Using VASP with PBE+D3(BJ), the elastic constant C33, elastic constant C11 and volume per atom were calculated for each of 15 crystals that contain tin, and the table records the results.

\begin{tabular}{lrrrr}
\hline
crystal & structure & C33 (GPa) & C11 (GPa) & volume per atom (Å³) \\
\hline
SnO & P4/nmm & 41.5 & 93.8 & 17.5 \\
Mo3SnS8 & P-6m2 & 57.0 & 197.3 & 18.3 \\
Sn3PbI8 & P-3m1 & 19.1 & 28.5 & 40.6 \\
GeSnSe3S & P3m1 & 32.1 & 115.2 & 23.2 \\
TiSnS4 & P3m1 & 39.9 & 136.4 & 20.7 \\
WSnS4 & P-3m1 & 50.6 & 192.4 & 19.6 \\
SnO2 & P4\_2/mnm & 385.5 & 218.0 & 12.4 \\
MgSnO2 & I4mm & 88.8 & 109.1 & 17.0 \\
SnO2 & P3\_221 & 42.5 & 17.8 & 16.3 \\
PtSnS4 & P3m1 & 33.1 & 157.6 & 20.5 \\
SnPbCl6 & R3 & 16.9 & 23.0 & 29.4 \\
MgSn2PbO4 & I4mm & 28.3 & 158.9 & 18.1 \\
SnSe2 & CdI2 type & 30.9 & 102.8 & 25.6 \\
PtSn2S6 & P-3m1 & 30.0 & 151.9 & 20.8 \\
TiSnSe4 & P3m1 & 35.6 & 107.0 & 23.5 \\
\hline
\end{tabular}

At one end of the range stood SnO2 (P4_2/mnm), with an elastic constant C33 of 385.5 GPa, the highest elastic constant C33 in the table. At the other end stood SnPbCl6, with 16.9 GPa. On the whole, the volume per atom was smaller where the elastic constant C33 was higher.

Comparing TiSnSe4 with MgSn2PbO4 gave a counterexample. The elastic constant C33 of TiSnSe4, 35.6 GPa, was higher than that of MgSn2PbO4, 28.3 GPa, whereas its volume per atom, 23.5 Å³, was larger than the 18.1 Å³ found for MgSn2PbO4. For the 5 entries that contain oxygen, the mean elastic constant C33 came to 117.3 GPa, whereas the other entries gave 34.5 GPa.